**Distance to the site's neighbours, change in volume per atom and density of states near the Fermi level calculated for point defects in crystals that contain oxygen**

Calculated values of the distance to the site's neighbours, change in volume per atom and density of states near the Fermi level are reported for 8 point defects in crystals that contain oxygen. All calculations were performed with VASP at the r2SCAN level.

| crystal | crystal structure | defect | mean distance to neighbours (Å) | change in volume (%) | DOS within 0.4 eV of the Fermi level (states/eV per atom) |
|---|---|---|---|---|---|
| Sr3AlO | Pm-3m | N-doped, cell of 40 atoms | 2.558 | 0.668 | 0.68 |
| Ba2LiOsO6 | Fm-3m | 16.7% S | 2.329 | 14.079 | 0.55 |
| KLaTa2O6 | Fm-3m | 16.7% F | 2.186 | 2.839 | 0.33 |
| NbVO4 | P-42_1m | 6.25% H | 2.113 | 0.605 | 0.21 |
| TiRuO4 | P-42_1m | 12.5% N | 2.064 | 2.375 | 0.49 |
| KNb4O5F | P4/mmm | N-doped, cell of 33 atoms | 2.047 | −0.075 | 0.25 |
| IrO2 | P4_2/mnm | H-doped, cell of 24 atoms | 1.915 | −0.896 | 0.45 |
| La2CuO4 | Cmce | 12.5% N | 1.867 | −1.497 | 0.23 |

In most cases, the distance to the site's neighbours is larger where the change in volume per atom is larger. One counterexample is found in KLaTa2O6 with 16.7% F, whose change in volume per atom is larger than that of N-doped Sr3AlO (2.839 % against 0.668 %) while its distance to the site's neighbours is smaller (2.186 Å against 2.558 Å). The largest distance to the site's neighbours is found for N-doped Sr3AlO (2.558 Å), the smallest for La2CuO4 with 12.5% N (1.867 Å).